Calculated substitution energy and change in volume per atom of point defects in crystals that contain tungsten

This table covers 9 point defects in crystals that contain tungsten. The columns give substitution energy and change in volume per atom, calculated with PBEsol in the unnamed code.

```
crystal   crystal structure                      defect  substitution energy (eV)  change in volume (%)
W2B                  I4/mcm  Ga-doped, cell of 24 atoms                       2.4                  3.00
W                       bcc   Y-doped, cell of 32 atoms                       2.0                  1.32
Ta2W2CN3               P3m1   P-doped, cell of 32 atoms                       1.6                  2.76
WMoSi4                 Imma  Ga-doped, cell of 36 atoms                       0.6                  0.45
WSi2                 P6_222  Cu-doped, cell of 27 atoms                       0.1                  0.14
ReW6                   C2/m  Cr-doped, cell of 28 atoms                       0.0                 −0.62
HfWN2                 P-6m2  Mo-doped, cell of 36 atoms                      −0.1                 −0.07
WB2                P6_3/mmc  Ta-doped, cell of 48 atoms                      −1.1                  0.32
W2C                   P-31m  Ti-doped, cell of 27 atoms                      −1.8                 −0.13
```

The change in volume per atom is largest for Ga-doped W2B (3.00 %) and smallest for Cr-doped ReW6 (−0.62 %). Sorted by substitution energy, the crystals show a mostly rising change in volume per atom. A crystal with a higher substitution energy usually has a larger change in volume per atom. Cr-doped ReW6 does not follow this. Its substitution energy is higher than that of Ta-doped WB2, 0.0 eV against −1.1 eV. Yet its change in volume per atom is smaller: −0.62 % against 0.32 %.

Conditions: neutral defects, with atoms exchanged with the pure elements.